Table 1 lists the work function, maximum atomic spin moment and mean nearest-neighbour distance of 7 sheets that contain antimony. I calculated all values with PBE in GPAW.

| crystal | work function (eV) | max. spin moment of an atom (μB) | mean nearest-neighbour distance (Å) |
|---|---|---|---|
| FeBiSbTe4 | 4.4 | 3.083 | 2.94 |
| NiBiSbTe4 | 4.4 | 0.873 | 2.90 |
| VSbTe4 | 5.1 | 1.279 | 2.77 |
| CoSb2Se4 | 4.4 | 0.904 | 2.66 |
| VSbSe4 | 5.4 | 1.136 | 2.57 |
| CoSb2S4 | 4.8 | 0.910 | 2.54 |
| VSbS4 | 5.7 | 0.435 | 2.42 |

On the whole, the work function falls as the mean nearest-neighbour distance rises: where the mean nearest-neighbour distance is larger, the work function is mostly smaller. The trend breaks down for VSbTe4 relative to CoSb2Se4. Its mean nearest-neighbour distance is larger, at 2.77 Å against 2.66 Å, but its work function is larger, at 5.1 eV against 4.4 eV. The 3 crystals that contain vanadium have a mean work function of 5.4 eV, compared with 4.5 eV for the remaining ones.